Table of elastic constant C12, formation energy, elastic constant C44 and elastic constant C11 for crystals that contain oxygen

All values in the table were calculated with HSE06 in the unnamed plane-wave code and give the elastic constant C12, formation energy, elastic constant C44 and elastic constant C11 of 6 crystals that contain oxygen.

```
crystal             structure  C12 (GPa)  formation energy (eV/atom)  C44 (GPa)  C11 (GPa)
CaGeO3       cubic perovskite     128.86                      -2.256        149     360.81
Y2O3                    P-3m1     149.06                      -3.670         87     263.81
Y3AlO                   Pm-3m      54.36                      -1.430         55     156.06
La3YO                   Pm-3m      41.42                      -1.153         38      75.73
La3GaO                  Pm-3m      39.46                      -1.460         38     139.05
Rb2KTa2NbO9              P3m1      84.33                      -2.621         26     238.41
```

The formation energy is highest for La3YO (-1.153 eV/atom) and lowest for Y2O3 (-3.670 eV/atom). In general, the formation energy is lower for crystals whose elastic constant C12 is higher. Against this tendency, CaGeO3 has a higher elastic constant C12 than Rb2KTa2NbO9 (128.86 GPa and 84.33 GPa) and still a higher formation energy (-2.256 eV/atom and -2.621 eV/atom).